The table below lists the maximum gap near the Fermi level, change in volume per atom and distance to the site's neighbours of 10 point defects in crystals that contain sulfur, as calculated with PBE+D3 in CP2K.

```
crystal      crystal structure                                                                defect  max. gap near the Fermi level (eV)  change in volume (%)  mean distance to neighbours (Å)
Bi2Sb2Se3S3                 Pm                                                               16.7% P                               0.795                  -0.8                             2.70
HgS                     P3_221                                            Tl-doped, cell of 24 atoms                               0.256                  -0.2                             2.77
ZnS                zinc blende                                                                 25% P                               1.992                   0.6                             2.31
Sn2SeS3                   C2/m                                                              8.33% As                               0.254                   0.7                             2.76
Cu3AsS4                 Pmn2_1                                            Se-doped, cell of 32 atoms                               1.008                   1.1                             2.40
Sb2Te2S                     P1                                            Bi-doped, cell of 30 atoms                               0.298                   1.1                             2.84
Sb2S3                     R-3m  Cl-doped, −0.5% biaxial strain in the (0001) plane, cell of 35 atoms                               0.401                   1.4                             3.03
K2SnAs2S6                  P-3                                                              5.56% Cl                               0.731                   2.3                             2.77
GaInS2                     R3m                                            Sn-doped, cell of 28 atoms                               0.493                   2.9                             2.72
CuBS2                    I-42d                                            Ge-doped, cell of 32 atoms                               0.847                   5.0                             2.36
```

No consistent connection is found between the maximum gap near the Fermi level and the change in volume per atom of the crystals listed. In this set, the change in volume per atom is largest for Ge-doped CuBS2 and smallest for Bi2Sb2Se3S3 with 16.7% P, with values of 5.0 % and -0.8 %.